**Crystals of space group Cmc2_1 and their density, mean nearest-neighbour distance and maximum atomic spin moment**

The density, mean nearest-neighbour distance and maximum atomic spin moment in this table came from PBEsol calculations run in VASP 6.6.1, one for each of the 6 crystals of space group Cmc2_1.

```
crystal   density (g/cm³)  mean nearest-neighbour distance (Å)  max. spin moment of an atom (μB)
Li2FeO3               3.1                                1.810                               2.7
Na2FeO3               3.0                                1.928                               2.6
MgCu2O3               4.8                                1.938                               0.5
MnO                   4.9                                1.980                               4.0
Ca3Mn2O7              4.3                                1.987                               2.6
BaCoF4                5.2                                2.106                               2.7
```

On the whole, mean nearest-neighbour distance and density moved together here. Where the mean nearest-neighbour distance was larger, the density was mostly higher. One exception was Na2FeO3 against Li2FeO3. Na2FeO3 had the larger mean nearest-neighbour distance (1.928 Å against 1.810 Å), yet its density was lower, 3.0 g/cm³ against 3.1 g/cm³. The mean nearest-neighbour distance alone did not settle the density. Na2FeO3 at 1.928 Å and MgCu2O3 at 1.938 Å were close in mean nearest-neighbour distance, yet their densities were 3.0 g/cm³ and 4.8 g/cm³. Looking down the mean nearest-neighbour distance column, BaCoF4 came out on top with 2.106 Å, while Li2FeO3 was at the other end with 1.810 Å.